# Computed maximum gap near the Fermi level, maximum atomic spin moment and defect formation energy: hydrogen interstitials

VASP calculations with r2SCAN give the maximum gap near the Fermi level, maximum atomic spin moment and defect formation energy listed here for 10 hydrogen interstitials.

```
crystal   crystal structure                            defect  max. gap near the Fermi level (eV)  max. spin moment of an atom (μB)  defect formation energy (eV)
ZnPt3O6                Cmmm  H interstitial, cell of 31 atoms                                 1.1                               0.1                          0.54
NaYbS2                 R-3m  H interstitial, cell of 29 atoms                                 1.2                               0.2                          2.19
ThRbCuS3               Cmcm  H interstitial, cell of 37 atoms                                 1.3                               0.2                          1.92
ZnBeSe2                 R3m  H interstitial, cell of 29 atoms                                 1.7                               0.3                          2.17
AlN                wurtzite  H interstitial, cell of 37 atoms                                 1.9                               0.3                          3.00
Y2O3                   R-3c  H interstitial, cell of 31 atoms                                 2.1                               0.3                          2.36
KH                rock salt  H interstitial, cell of 33 atoms                                 2.6                               0.0                          1.99
AlBN2                Pmc2_1  H interstitial, cell of 65 atoms                                 2.7                               0.3                          3.38
AlF3              ReO3 type  H interstitial, cell of 33 atoms                                 4.8                               0.4                          2.46
ScAlO3                  R3c  H interstitial, cell of 71 atoms                                 5.3                               0.1                          3.64
```

Crystals with a higher defect formation energy mostly have a larger maximum gap near the Fermi level as well. The H interstitial in NaYbS2 does not fit this trend. Its defect formation energy is higher than that of the H interstitial in KH (2.19 eV against 1.99 eV), yet its maximum gap near the Fermi level is smaller (1.2 eV against 2.6 eV).

Maximum gap near the Fermi level ranges from 1.1 eV for the H interstitial in ZnPt3O6 to 5.3 eV for the H interstitial in ScAlO3. Averaged over the 4 crystals that contain aluminium, the maximum gap near the Fermi level is 3.7 eV. The remaining crystals average 1.7 eV. The defects carry no charge. Atoms removed or added are exchanged with the pure elements.